Below are the volume per atom, density and band gap of 16 crystals that contain sulfur. All values were calculated with MS1, using VASP 6.6.1.

```
crystal	structure	volume per atom (Å³)	density (g/cm³)	band gap (eV)
Ga2Cu2Se3S	C2	21.11	5.3	0.54
La2TaNbS8	C2	23.78	4.7	0.91
ZnCuAgSnS4	I-4	21.56	4.7	0.41
ZnCd3S4	I-42m	24.17	4.6	1.72
Cu2ZnSnS4	I-4	20.06	4.5	0.35
LaNbS4	C2/c	23.81	4.2	0.82
Ga2TeS2	I4_1md	26.66	4.1	2.52
AlGaTeS2	Cc	26.49	3.6	2.45
MgZn3S4	P3m1	20.57	3.5	2.84
MgCdS2	P3m1	24.28	3.4	2.52
Al3GaTe2S4	Cm	26.31	3.4	2.36
Mg2SeS	P-4m2	24.62	2.7	3.67
MgS	rock salt	17.63	2.7	3.51
MgS	NiAs type	17.71	2.6	4.16
MgS	wurtzite	22.79	2.1	4.43
MgS	zinc blende	22.80	2.1	4.41
```

Highest value of band gap: MgS (wurtzite), 4.43 eV. Lowest value: Cu2ZnSnS4, 0.35 eV. Crystals with a larger band gap mostly have a lower density. An exception: La2TaNbS8, with a larger band gap than Cu2ZnSnS4 (0.91 eV against 0.35 eV), has a density of 4.7 g/cm³, which is higher than the 4.5 g/cm³ of Cu2ZnSnS4. Ga2TeS2 and Al3GaTe2S4 deviate too: the larger band gap belongs to Ga2TeS2 (2.52 eV, against 2.36 eV for Al3GaTe2S4), but so does the higher density (4.1 g/cm³, against 3.4 g/cm³). Averaged over the 3 crystals that contain copper, the band gap is 0.43 eV. Averaged over the others, it is 2.79 eV.